For 10 crystals of two elements, the volume per atom and formation energy given below were obtained from PBE calculations performed in the unnamed plane-wave code.

| crystal | structure | volume per atom (Å³) | formation energy (eV/atom) |
|---|---|---|---|
| SiGe3 | P3m1 | 22.84 | 0.0336 |
| Ta5Ge3 | P6_3/mcm | 16.90 | -0.2723 |
| ZrC | P6_3mc | 15.31 | -0.3961 |
| Mo5Ge3 | P6_3/mcm | 15.46 | -0.0117 |
| Al3Ag | P2/c | 16.86 | -0.0133 |
| WO3 | P-42_1m | 14.32 | -2.1703 |
| ZrCu | Cmcm | 17.63 | -0.1451 |
| Si3Ge13 | P3m1 | 23.09 | 0.0205 |
| Ta2Ga3 | P4/m | 16.47 | -0.1362 |
| V5O12 | C2 | 14.49 | -2.2849 |

- The data show a tendency for the formation energy to be higher in crystals whose volume per atom is larger.
- The tendency does not hold for Ta5Ge3 relative to Mo5Ge3: with 16.90 Å³ against 15.46 Å³, Ta5Ge3 has the larger volume per atom, but its formation energy of -0.2723 eV/atom is lower than that of Mo5Ge3, -0.0117 eV/atom.
- Likewise, ZrCu has a larger volume per atom than Al3Ag (17.63 Å³ and 16.86 Å³, respectively), while the formation energy of ZrCu (-0.1451 eV/atom) is lower than that of Al3Ag (-0.0133 eV/atom).
- Averaged over the 4 crystals that contain germanium, the formation energy is -0.0575 eV/atom. For the remaining crystals, the mean is -0.8577 eV/atom.
- The formation energy ranges from -2.2849 eV/atom for V5O12 to 0.0336 eV/atom for SiGe3.